Listed are 13 films that contain gallium together with their band gap, ionisation energy and electron affinity. The numbers come from calculations with HSE06, run in the unnamed code. Be aware that the structures were not relaxed with the same method. The relaxation was done earlier with r2SCAN.

```
crystal             crystal structure    film  band gap (eV)  ionisation energy (eV)  electron affinity (eV)
GaAlN2(11-20)                     R3m   6.3 Å          3.225                    6.39                    3.16
ScGaCu2O4(11-20)                P-3m1   6.2 Å          2.432                    5.13                    2.70
Sc2GaN3(100)                   Cmc2_1  10.7 Å          1.886                    3.45                    1.57
Ga2In3As3P2(11-20)                R3m   8.2 Å          1.810                    5.46                    3.65
AlGa2In2Sb5(11-20)                R3m   4.5 Å          1.704                    5.27                    3.57
Ga2InB2Sb5(11-20)                 R3m   4.1 Å          1.643                    5.42                    3.78
Ga4CdBi4S(010)                    R3m   4.4 Å          1.411                    4.87                    3.46
GaInAs2(11-20)                    R3m  12.5 Å          1.403                    5.26                    3.86
GaIn5N6(10-10)                   P31m  10.4 Å          1.267                    5.69                    4.42
Ga3InSb2As2(11-20)               P3m1  10.7 Å          1.182                    5.02                    3.83
GaIn4Sb5(100)                   I-4m2   9.3 Å          1.171                    4.86                    3.69
MgGa2SiN4(100)                  I-42m   9.1 Å          0.989                    6.59                    5.60
Ga2AgAsSe2(100)                 I-4m2   8.0 Å          0.405                    4.77                    4.36
```

Of all entries, MgGa2SiN4(100) has the largest electron affinity (5.60 eV) and Sc2GaN3(100) has the smallest electron affinity (1.57 eV). There is a general tendency for a larger electron affinity to go with a smaller band gap. Do not expect it to hold for every pair. A case that breaks the pattern is GaInAs2(11-20). Its electron affinity of 3.86 eV is larger than the 3.69 eV of GaIn4Sb5(100), and yet its band gap, at 1.403 eV, is larger than the 1.171 eV of GaIn4Sb5(100).